**Point defects in crystals that contain strontium: distance to the site's neighbours, maximum gap near the Fermi level and maximum atomic spin moment**

For 7 point defects in crystals that contain strontium, the distance to the site's neighbours, maximum gap near the Fermi level and maximum atomic spin moment were calculated with PBEsol using Quantum ESPRESSO, and the results are collected below.

| crystal | crystal structure | defect | mean distance to neighbours (Å) | max. gap near the Fermi level (eV) | max. spin moment of an atom (μB) |
|---|---|---|---|---|---|
| SrCa3F8 | Pm-3m | 12.5% O | 2.62 | 5.07 | 0.8 |
| SrCdF4 | R-3m | O-doped, cell of 24 atoms | 2.44 | 3.31 | 0.8 |
| BaSrHf2O6 | Cmmm | 8.33% N | 2.14 | 2.60 | 0.6 |
| BaSrTi2O6 | I4mm | 8.33% N | 2.01 | 0.89 | 0.5 |
| SrF2 | fluorite | Ag-doped, cell of 24 atoms | 2.42 | 4.57 | 0.5 |
| SrTiO3 | P4/mmm | 16.7% N, +1% biaxial strain in the (001) plane | 1.98 | 0.71 | 0.5 |
| SrSi6N8 | Imm2 | C-doped, cell of 30 atoms | 1.78 | 1.83 | 0.3 |

Looking at the distance to the site's neighbours, C-doped SrSi6N8 is at the low end of the table with 1.78 Å and SrCa3F8 with 12.5% O at the high end with 2.62 Å. The distance to the site's neighbours mostly rises along with the maximum atomic spin moment. BaSrHf2O6 with 8.33% N and Ag-doped SrF2 go against this: BaSrHf2O6 with 8.33% N has a maximum atomic spin moment of 0.6 μB and Ag-doped SrF2 one of 0.5 μB, but the distance to the site's neighbours is 2.14 Å for BaSrHf2O6 with 8.33% N and 2.42 Å for Ag-doped SrF2, so that of BaSrHf2O6 with 8.33% N is smaller. Averaged over the 3 crystals that contain fluorine, the distance to the site's neighbours is 2.49 Å. For the rest it is 1.98 Å.